This screening covers 7 crystals of three elements. For each crystal, the formation energy, bulk modulus and Young's modulus were computed at the PET-MAD-S 1.6 level using UPET 0.3.1.

| crystal | structure | formation energy (eV/atom) | bulk modulus (GPa) | Young's modulus (GPa) |
|---|---|---|---|---|
| NbWC2 | P4/mmm | -0.215 | 292.3 | 346 |
| ZrNbN2 | Fd-3m | -1.544 | 230.0 | 267 |
| TiInN2 | P4/mmm | -0.695 | 217.2 | 304 |
| Ti3Mo3Si4 | Amm2 | -0.649 | 178.1 | 287 |
| Al5As2P3 | Imm2 | -0.683 | 74.0 | 111 |
| SiGe8Sn | Cm | 0.023 | 60.9 | 91 |
| Ba3Sr2Al9 | R3m | -0.276 | 39.4 | 70 |

Of all crystals listed, NbWC2 has the highest Young's modulus (346 GPa). Ba3Sr2Al9 has the lowest Young's modulus (70 GPa). The Young's modulus generally increases with the bulk modulus. This holds for most, though not necessarily all, of the crystals. An example against the trend is ZrNbN2. Its bulk modulus of 230.0 GPa exceeds the 217.2 GPa of TiInN2. Its Young's modulus of 267 GPa is nonetheless lower than that of TiInN2, which is 304 GPa.